# Point defects in crystals that contain silicon compared by outward shift of the neighbours and defect formation energy

Below, outward shift of the neighbours and defect formation energy for 9 point defects in crystals that contain silicon. All of it was calculated in UPET at the PET-OMat-S level.

```
crystal    crystal structure                                             defect  mean outward shift of neighbours (Å)  defect formation energy (eV)
W2MoSi6                 Fmmm                 Si-on-W antisite, cell of 27 atoms                                 0.039                           4.4
Si11Ge                    Cm        Si vacancy (site 1 of 11), cell of 35 atoms                                -0.153                           3.7
ZnSiN2                  P3m1                       Zn vacancy, cell of 35 atoms                                 0.057                           3.4
YAlRu3Si               P-6m2                 Al-on-Y antisite, cell of 36 atoms                                -0.041                           3.2
NbSi2                 I4/mmm                       Nb vacancy, cell of 26 atoms                                 0.066                           3.0
Sc2Pt3Si2               Pbam         Pt vacancy (4-fold site), cell of 27 atoms                                -0.102                           2.7
SiSnC2                  P3m1          C vacancy (site 1 of 6), cell of 35 atoms                                 0.074                           2.5
Ti3NbSi4                Pmmm  Si-on-Ti antisite (site 2 of 3), cell of 32 atoms                                 0.037                           1.5
NbSiC2                P6_3mc                Si-on-Nb antisite, cell of 32 atoms                                -0.169                          -0.1
```

The C vacancy in SiSnC2 has the largest outward shift of the neighbours in the table, 0.074 Å, while the Si-on-Nb antisite in NbSiC2 has the smallest, -0.169 Å. Knowing the defect formation energy here tells you little about the outward shift of the neighbours. All defects here are neutral. Their energies are for atoms exchanged with the pure elements.